The values of transverse speed of sound and volume per atom in the table come from PBEsol calculations in the unnamed code on 13 crystals of space group P6_3mc. The mean atomic mass does not come from the calculations but follows from the formula.

| crystal | transverse speed of sound (km/s) | mean atomic mass (u) | volume per atom (Å³) |
|---|---|---|---|
| GeC | 5.1 | 42.32 | 11.88 |
| YScCO | 3.8 | 40.47 | 15.05 |
| Ga2InN3 | 3.5 | 49.38 | 12.70 |
| YInCO | 3.4 | 57.93 | 15.38 |
| Ga2InP3 | 3.1 | 57.86 | 21.81 |
| MgZn2O3 | 3.0 | 33.84 | 11.82 |
| HfNiGe | 2.9 | 103.27 | 15.22 |
| AlGaInAs3 | 2.6 | 72.72 | 24.48 |
| Ga2InAs3 | 2.5 | 79.84 | 24.47 |
| ScAuC | 2.3 | 84.65 | 14.40 |
| ScGaAu | 2.2 | 103.88 | 17.84 |
| KGeSb | 2.0 | 77.83 | 31.40 |
| ZnHgS2 | 1.9 | 82.52 | 22.11 |

- Crystals with a higher mean atomic mass mostly have a lower transverse speed of sound.
- One exception involves HfNiGe and KGeSb. The mean atomic mass of HfNiGe is higher (103.27 u against 77.83 u), but its transverse speed of sound is higher (2.9 km/s against 2.0 km/s).
- At 5.1 km/s, the transverse speed of sound of GeC exceeds that of every other crystal here, and at 1.9 km/s, the transverse speed of sound of ZnHgS2 falls below all the rest.

The calculations do not tell whether each of these crystals can actually be made. Some of them exist only on paper.